## Crystals that contain chromium: calculated formation energy, density and net spin moment per atom

Listed below are the formation energy, density and net spin moment per atom of 6 crystals that contain chromium. All values were calculated at the PBEsol level, with the unnamed plane-wave code used throughout.

| crystal | structure | formation energy (eV/atom) | density (g/cm³) | net moment per atom (μB) |
|---|---|---|---|---|
| Ti3CrN4 | Pm-3m | -1.5802 | 5.74 | 0.286 |
| TiCr3N4 | Pm-3m | -0.8476 | 6.18 | 0.892 |
| Cr3Se4 | P-1 | -0.4601 | 6.30 | 0.000 |
| Cr3Pt2W3 | R32 | -0.0223 | 16.28 | 0.280 |
| Cr2PtW | Ama2 | -0.0061 | 14.89 | 0.169 |
| CrPt2W5 | P-4m2 | 0.0035 | 18.78 | 0.096 |

The density and the formation energy are found to rise together in most cases. Not every pair fits. For Cr3Pt2W3 the density is 16.28 g/cm³ and the formation energy is -0.0223 eV/atom. For Cr2PtW they are 14.89 g/cm³ and -0.0061 eV/atom. The formation energy of Cr3Pt2W3 is lower, although its density is higher. Of all entries, CrPt2W5 has the highest formation energy and Ti3CrN4 the lowest, with 0.0035 eV/atom and -1.5802 eV/atom respectively.